A comparison of maximum atomic spin moment and surface energy across films that contain nickel

Using PBE in VASP 6.6.1, I worked out the maximum atomic spin moment and surface energy for 10 films that contain nickel, and these calculated values make up the table below.

```
crystal          crystal structure   film  max. spin moment of an atom (μB)  surface energy (J/m²)
NiAu(10-10)                   R-3m  6.5 Å                               0.7                   1.01
Ni3Pt2(001)                   C2/m  8.4 Å                               0.8                   2.07
Ni2Pt(010)                  P2_1/m  4.0 Å                               0.9                   2.03
NiPd(11-20)                WC type  5.4 Å                               0.9                   1.59
Ni2O3(0001)                   R-3c  6.6 Å                               1.2                   0.83
Fe5Ni4Pt(110)                 Pmmm  6.3 Å                               2.9                   1.97
Fe3Co2Ni(11-20)              P-3m1  8.0 Å                               3.0                   2.04
Fe2Co2NiPt(110)             P4/mmm  8.2 Å                               3.0                   1.91
FeNiPt(100)                   Imm2  6.7 Å                               3.1                   2.04
MnNi2(110)                  I4/mmm  9.3 Å                               3.9                   1.86
```

In this table there is no clear relationship between the surface energy and the maximum atomic spin moment.